**Crystals of space group P3m1: bulk modulus and formation energy**

Using UPET at the PET-OMat-S level, we calculated the bulk modulus and formation energy of 15 crystals of space group P3m1. The values are listed below.

| crystal | bulk modulus (GPa) | formation energy (eV/atom) |
|---|---|---|
| Li4Se3S | 32.75 | -0.91 |
| Cd3HgTe2Se2 | 38.04 | -0.45 |
| AlAuTe2 | 42.25 | -0.22 |
| MnFePb4Te2Se4 | 45.81 | -0.32 |
| Cd2Hg6Se3S5 | 46.47 | -0.26 |
| AlGa2SbP2 | 61.94 | -0.31 |
| Al4In2As5P | 71.25 | -0.14 |
| NiAuSn2 | 89.19 | -0.22 |
| AlInNi2Cu2 | 114.11 | 0.09 |
| B3SbAsP | 121.61 | 0.10 |
| TiV3Al2C2 | 151.85 | -0.59 |
| Ni3PdSiGe | 170.38 | -0.40 |
| TiTa2AlCo8 | 196.91 | -0.27 |
| VSi4C5 | 202.85 | -0.12 |
| HfTaVC3 | 266.72 | -0.69 |

Knowing the formation energy of a crystal in this table tells us little about its bulk modulus. The 3 crystals that contain phosphorus have a mean formation energy of -0.12 eV/atom, compared with -0.36 eV/atom for the others. The highest formation energy here is that of B3SbAsP, 0.10 eV/atom, and the lowest is found for Li4Se3S, -0.91 eV/atom.